Calculated volume per atom and density for crystals that contain antimony

The volume per atom and density of 9 crystals that contain antimony were calculated with vdW-DF-C09 in SIESTA and are gathered in the table that follows. No calculation lies behind the mean atomic mass, which is determined by the composition given in the formula.

| crystal | volume per atom (Å³) | mean atomic mass (u) | density (g/cm³) |
|---|---|---|---|
| CrSb2 (Pnnm) | 21.9 | 98.5 | 7.468 |
| Ga2SbP (P3m1) | 24.8 | 73.0 | 4.883 |
| Sb10S3 (R-3m) | 27.9 | 101.1 | 6.009 |
| GaIn3Bi3Sb (Pmm2) | 28.7 | 145.4 | 8.406 |
| Ga3InSb4 (R3m) | 30.7 | 101.4 | 5.479 |
| Ga2In4Sb5P (P3m1) | 31.7 | 103.2 | 5.408 |
| InSb3Te6 (R3m) | 32.0 | 124.6 | 6.469 |
| InSb (wurtzite) | 35.3 | 118.3 | 5.561 |
| PbBiSbTe4 (I-4m2) | 35.4 | 149.8 | 7.033 |

As a rule, though with exceptions, a crystal whose volume per atom is larger also has a higher mean atomic mass. Not every pair follows it, however. For Ga2In4Sb5P the volume per atom is 31.7 Å³ and for GaIn3Bi3Sb it is 28.7 Å³, so Ga2In4Sb5P has the larger volume per atom, but its mean atomic mass of 103.2 u is lower than the 145.4 u found for GaIn3Bi3Sb.